We run r2SCAN calculations in GPAW 26.7.0 on 15 crystals of three elements and collect their mean nearest-neighbour distance, density and density of states near the Fermi level in the table below. One column is not a calculated result: the mean atomic mass, which we read off the formula.

| crystal | structure | mean nearest-neighbour distance (Å) | mean atomic mass (u) | density (g/cm³) | DOS within 0.2 eV of the Fermi level (states/eV per atom) |
|---|---|---|---|---|---|
| ZnCdTe2 | P4/mmm | 2.96 | 108.2 | 6.94 | 0.4 |
| NbMoAs4 | Cm | 2.59 | 81.4 | 7.68 | 0.5 |
| TaWN2 | P3m1 | 1.96 | 98.2 | 13.16 | 0.7 |
| In3Ni2Au | Cmmm | 2.66 | 109.8 | 9.74 | 0.5 |
| SrCu2Sb2 | P-3m1 | 2.74 | 91.6 | 6.16 | 0.5 |
| LaRhSn3 | I4mm | 2.75 | 119.6 | 7.90 | 0.3 |
| In2TeO2 | I4/mmm | 2.42 | 77.8 | 7.33 | 0.2 |
| TiAl4Co2 | Cm | 2.50 | 39.1 | 4.87 | 0.6 |
| RuMoN2 | R-3m | 2.15 | 56.3 | 9.48 | 0.7 |
| CaCrO2 | P4/mmm | 2.10 | 31.0 | 4.26 | 0.4 |
| LaFeGe3 | I4mm | 2.47 | 82.5 | 7.30 | 0.5 |
| KPdF3 | cubic perovskite | 2.31 | 40.5 | 4.35 | 0.3 |
| AlCuRu | Imma | 2.49 | 63.9 | 8.16 | 0.5 |
| TiSiN2 | R-3m | 1.98 | 26.0 | 5.03 | 0.2 |
| ZnHgP | half-Heusler | 2.72 | 99.0 | 7.95 | 0.5 |

ZnCdTe2 has the largest mean nearest-neighbour distance in the table, 2.96 Å, and TaWN2 has the smallest, 1.96 Å. If we compare any two crystals, the one with the larger mean nearest-neighbour distance most often has the higher mean atomic mass as well.

TiAl4Co2 breaks this: its mean nearest-neighbour distance is 2.50 Å against 1.96 Å for TaWN2, so it has the larger mean nearest-neighbour distance, yet its mean atomic mass of 39.1 u is lower than the 98.2 u of TaWN2. The mean nearest-neighbour distance doesn't separate TiAl4Co2 from LaFeGe3 (2.50 Å against 2.47 Å), but the mean atomic mass does: 39.1 u against 82.5 u.